For 12 crystals of space group I-4 that contain oxygen, the table gives the density and mean nearest-neighbour distance as calculated with PBEsol. The calculations were run in GPAW 26.7.0.

\begin{tabular}{lrr}
\hline
crystal & density (g/cm³) & mean nearest-neighbour distance (Å) \\
\hline
BPO4 & 2.748 & 1.48 \\
AlPO4 & 2.163 & 1.58 \\
BaSrWMoO8 & 5.668 & 1.92 \\
YV2BiO8 & 6.046 & 1.83 \\
SnSiO4 & 3.279 & 1.69 \\
Zr2SiGeO8 & 5.630 & 1.80 \\
BaZrHfSnO6 & 7.356 & 2.20 \\
ZrHfGe2O8 & 7.242 & 1.85 \\
BaMgWMoO8 & 5.746 & 1.90 \\
YNbGe2O8 & 5.971 & 1.85 \\
Zr2HfSnO8 & 7.542 & 2.03 \\
YTi2NbO8 & 5.221 & 1.89 \\
\hline
\end{tabular}

Crystals with a higher density mostly have a larger mean nearest-neighbour distance as well. This does not hold for ZrHfGe2O8 and BaSrWMoO8. Although ZrHfGe2O8 has a higher density, 7.242 g/cm³ against 5.668 g/cm³, its mean nearest-neighbour distance of 1.85 Å is smaller than the 1.92 Å of BaSrWMoO8. The same happens with YV2BiO8 and YTi2NbO8. Although YV2BiO8 has a higher density than YTi2NbO8 (6.046 g/cm³ versus 5.221 g/cm³), it has a mean nearest-neighbour distance of 1.83 Å, which is smaller than the 1.89 Å found for YTi2NbO8. The density ranges from 2.163 g/cm³ for AlPO4 to 7.542 g/cm³ for Zr2HfSnO8. The 3 crystals that contain hafnium have a mean density of 7.380 g/cm³, the others one of 4.719 g/cm³.